### The density of states near the Fermi level and formation energy of crystals of space group Pm

This table gives the density of states near the Fermi level and formation energy of 10 crystals of space group Pm. The figures were calculated, using PBEsol within the unnamed code. The column of mean atomic masses needs no calculation, since it comes straight from the formula.

```
crystal      DOS within 0.2 eV of the Fermi level (states/eV per atom)  mean atomic mass (u)  formation energy (eV/atom)
ZrTiSiGe                                                          0.55                 59.95                       -0.61
BaCaRu2O6                                                         0.54                 47.55                       -1.81
HfTaSiGe                                                          0.50                115.04                       -0.52
PdRu3Si2Ge2                                                       0.42                 76.38                       -0.50
Hf2TiNbSi4                                                        0.42                 76.26                       -0.81
Ag3Pd3Sn2                                                         0.36                110.04                       -0.29
Al4Ni3Pt                                                          0.35                 59.89                       -0.68
Ag5PdSn2                                                          0.30                110.40                       -0.14
CuAg4PdSn2                                                        0.30                104.86                       -0.10
Ni4SiGe3                                                          0.27                 60.09                       -0.42
```

For the formation energy, the extremes are CuAg4PdSn2 (-0.10 eV/atom) and BaCaRu2O6 (-1.81 eV/atom), the former being the highest and the latter the lowest. There is a tendency, rather than a strict rule, for a higher formation energy to accompany a higher mean atomic mass. Compare CuAg4PdSn2 with HfTaSiGe. The formation energy is -0.10 eV/atom for CuAg4PdSn2 and -0.52 eV/atom for HfTaSiGe, so CuAg4PdSn2 has the higher formation energy, but its mean atomic mass is lower: 104.86 u against 115.04 u.